Minimum direct gaps of crystals of space group C2/m

We ran LDA calculations in SIESTA 5.4.2 for 9 crystals of space group C2/m. The table shows the resulting minimum direct gaps. The structures were relaxed beforehand with PBE+D3(BJ). Unlike the other columns, the mean atomic mass follows directly from the formula.

| crystal | mean atomic mass (u) | minimum direct gap (eV) |
|---|---|---|
| GaAuCl4 | 68.08 | 1.240 |
| Hf4TiS10 | 72.16 | 0.392 |
| HfPtS4 | 83.64 | 0.612 |
| NbS2Cl2 | 45.59 | 1.256 |
| Ti2Cd2P3Cl3 | 51.98 | 0.511 |
| PtSnSe2S2 | 89.31 | 0.865 |
| AlAuCl4 | 60.96 | 1.876 |
| GeP | 51.80 | 0.347 |
| InAuCl4 | 75.60 | 0.888 |

Knowing the minimum direct gap of a crystal here does not tell much about its mean atomic mass.